Crystals of space group Fm-3m that contain bromine: calculated transverse speed of sound, lattice parameter a and Young's modulus

This memo covers 9 crystals of space group Fm-3m that contain bromine. For each one the table gives the transverse speed of sound, lattice parameter a and Young's modulus, calculated with PET-OMAD-S in UPET.

```
crystal	transverse speed of sound (km/s)	a (Å)	Young's modulus (GPa)
Na6CdBr8	1.70	11.848	25.51
Cs2AgBiBr6	1.36	11.187	24.79
Cs2InAgBr6	1.44	10.916	27.17
Rb2InAgBr6	1.52	10.857	27.78
Cs2AgAsBr6	1.44	10.822	26.91
K2InAgBr6	1.53	10.822	25.73
Cs2SeBr6	1.25	10.672	16.66
Rb2SeBr6	1.29	10.470	17.71
K2SeBr6	1.34	10.348	17.77
```

No crystal in the table exceeds Na6CdBr8 in lattice parameter a (11.848 Å), and none falls below K2SeBr6 (10.348 Å). The data show a positive link between lattice parameter a and transverse speed of sound, although some crystals may not follow it. Not every crystal fits. Compared with K2InAgBr6, Cs2AgBiBr6 has a larger lattice parameter a (11.187 Å versus 10.822 Å) but a lower transverse speed of sound (1.36 km/s versus 1.53 km/s). A further counterexample is Cs2SeBr6 compared with K2SeBr6. The lattice parameter a of Cs2SeBr6 is larger (10.672 Å vs. 10.348 Å), while its transverse speed of sound of 1.25 km/s is lower than the 1.34 km/s I computed for K2SeBr6. Averaged over the 3 crystals that contain selenium, the lattice parameter a is 10.497 Å, against 11.075 Å for the rest. The lattice parameter a goes up step by step in K2InAgBr6 10.822 Å, Rb2InAgBr6 10.857 Å, Cs2InAgBr6 10.916 Å, as one element is exchanged for the element below it in the same group.